### Computed volume per atom, maximum zone-centre phonon frequency without LO shift and minimum optical phonon frequency for crystals of two elements

Below are HSE06 values of volume per atom, maximum zone-centre phonon frequency without LO shift and minimum optical phonon frequency for 17 crystals of two elements, all calculated with the unnamed plane-wave code.

\begin{tabular}{lrrrr}
\hline
crystal & structure & volume per atom (Å³) & max. phonon at Γ, no LO shift (cm⁻¹) & min. optical phonon at Γ (cm⁻¹) \\
\hline
BaSn2 & CdI2 type & 35.69 & 160.01 & 85.22 \\
In2Se3 & C2/m & 27.46 & 230.60 & -49.41 \\
Hf2Co & I4/mcm & 17.95 & 226.82 & 72.01 \\
TiAu4 & I4/m & 16.89 & 210.59 & 68.17 \\
NiSn & NiAs type & 16.89 & 264.33 & 134.32 \\
TiSe & WC type & 16.68 & 300.56 & 266.05 \\
Al7Ag & Cmmm & 16.53 & 315.24 & 77.49 \\
WMo3 & Fm-3m & 15.52 & 238.09 & 172.47 \\
Al7Ru & Cmmm & 15.05 & 371.67 & 119.75 \\
Al3Pt & Cu3Au type & 14.92 & 347.47 & 98.60 \\
VSe & WC type & 14.84 & 324.00 & 318.32 \\
Al2Ir & P-62m & 14.37 & 444.67 & 98.56 \\
GeO2 & P3\_121 & 14.07 & 971.54 & 117.48 \\
PtRu3 & Cu3Au type & 13.64 & 192.96 & 138.72 \\
Al2Ru & Fddd & 13.63 & 479.38 & 134.49 \\
VSi2 & Cmcm & 12.80 & 474.35 & 144.98 \\
Mn2P & I4/mcm & 10.36 & 518.19 & -556.37 \\
\hline
\end{tabular}

Of all entries, BaSn2 has the largest volume per atom, at 35.69 Å³, and Mn2P the smallest volume per atom, at 10.36 Å³. Across the table, a larger volume per atom generally occurs with a lower maximum zone-centre phonon frequency without LO shift. Compared with PtRu3, Al7Ag has a larger volume per atom (16.53 Å³ versus 13.64 Å³) and yet a higher maximum zone-centre phonon frequency without LO shift (315.24 cm⁻¹ versus 192.96 cm⁻¹). A negative frequency in the table marks an imaginary phonon mode. Where one appears, the structure is not stable in this form.